### Band gap and effective electron mass of crystals of two elements

Here we list band gap and effective electron mass for 11 crystals of two elements. The calculations used r2SCAN and were run in Quantum ESPRESSO 7.5. Before these calculations, all structures had been relaxed with PBEsol.

```
crystal           band gap (eV)  electron mass (mₑ)
YF3 (ReO3 type)            8.03               0.659
SrF2 (fluorite)            7.63               0.520
RbCl (rock salt)           5.55               0.423
CsI (rock salt)            4.56               0.350
SrO2 (I4/mmm)              3.50               0.590
SiC7 (P-43m)               2.85               0.395
CaS (rock salt)            2.81               0.409
ZnS (P6_3mc)               2.77               0.196
LiO (P6_3/mmc)             2.70               0.883
Si3C5 (P-43m)              1.64               0.657
BP (zinc blende)           1.40               0.300
```

- The band gap does not follow the effective electron mass in any clear way in these data.
- YF3 and Si3C5 are close in effective electron mass, with 0.659 mₑ and 0.657 mₑ. Still, their values of band gap are far apart, 8.03 eV and 1.64 eV.
- Among these crystals, the effective electron mass of LiO is largest, at 0.883 mₑ. The effective electron mass of ZnS is smallest, at 0.196 mₑ.